Calculations with PBE in CP2K gave the band gaps of 11 crystals of space group P1. These values are collected in the table. The geometries were not relaxed in these runs. They had been relaxed with r2SCAN before. Mean atomic mass depends only on the formula. It is not a result of the calculations.

| crystal | band gap (eV) | mean atomic mass (u) |
|---|---|---|
| La9Pd2Pt4 | 0.0 | 149.56 |
| La9Pd4Pt2 | 0.0 | 137.74 |
| La9Pd5Pt | 0.0 | 131.82 |
| Zr3HfSe8 | 0.4 | 90.33 |
| La3Y3TaNbO14 | 3.2 | 53.70 |
| AlGaIn2S6 | 1.5 | 51.87 |
| TaNbO5 | 2.7 | 50.55 |
| Zr3HfO8 | 3.8 | 48.35 |
| TaNb5O15 | 2.6 | 42.16 |
| SiGeSn2O8 | 1.6 | 38.84 |
| SiGeSnO6 | 3.1 | 35.05 |

Averaged over the 6 crystals that contain oxygen, the band gap is 2.8 eV. Averaged over the others, it is 0.4 eV. Crystals with a larger band gap mostly have a lower mean atomic mass. Check La3Y3TaNbO14 and SiGeSn2O8 for yourself. La3Y3TaNbO14 has the larger band gap (3.2 eV, against 1.6 eV for SiGeSn2O8), yet its mean atomic mass (53.70 u) is higher than that of SiGeSn2O8 (38.84 u).